Below are the density, band gap and formation energy of 11 crystals of three elements. None of these numbers are measured. They come from PW91 calculations done in GPAW.

| crystal | density (g/cm³) | band gap (eV) | formation energy (eV/atom) |
|---|---|---|---|
| SrCaF4 (R-3m) | 3.7 | 6.859 | −3.947 |
| KZn2Ga2 (P4/nmm) | 4.7 | 0.000 | −0.051 |
| Cd2SeS (P3m1) | 5.0 | 0.653 | −0.646 |
| MgZn3O4 (Pm-3m) | 5.9 | 1.102 | −1.686 |
| SrPbF4 (P4/mmm) | 6.0 | 4.275 | −3.173 |
| Li2HgSn (F-43m) | 6.9 | 0.000 | −0.341 |
| Si2SnPb5 (P3m1) | 7.0 | 0.000 | 0.303 |
| Zr3HfC4 (Pm-3m) | 8.1 | 0.000 | −0.977 |
| MnNi2Ge (Heusler) | 8.3 | 0.000 | −0.199 |
| TaMoC2 (P4/mmm) | 11.5 | 0.000 | −0.283 |
| CuAgPt (P3m1) | 13.4 | 0.000 | −0.042 |

CuAgPt has the highest density, at 13.4 g/cm³, while SrCaF4 has the lowest, at 3.7 g/cm³. If you compare densities and band gaps, the crystals with the higher densities mostly have the smaller band gaps. An example that does not fit is SrPbF4 against KZn2Ga2: 6.0 g/cm³ against 4.7 g/cm³ in density, but 4.275 eV against 0.000 eV in band gap, so the band gap of SrPbF4 is larger. The density is almost identical for MgZn3O4 (5.9 g/cm³) and SrPbF4 (6.0 g/cm³), while the band gap is quite different: 1.102 eV against 4.275 eV.